Crystals of space group Cm that contain selenium: formation energy and band gap

7 crystals of space group Cm that contain selenium are listed below with their formation energy and band gap. All values were calculated with PBE+D3(BJ) in the unnamed plane-wave code.

```
crystal	formation energy (eV/atom)	band gap (eV)
HfTeSe	-1.06	0.00
ScNb2InSe4S4	-0.93	0.00
Ga3Au3TeSe5	-0.13	0.00
GaIn3TeSe3	-0.43	0.31
In8Se7S	-0.49	0.34
Ga8Se7S	-0.58	0.88
Al8Se7S	-0.69	1.21
```

In this set, the band gap is no guide to the formation energy. The mean band gap is 0.61 eV among the 4 crystals that contain sulfur and 0.10 eV among the others.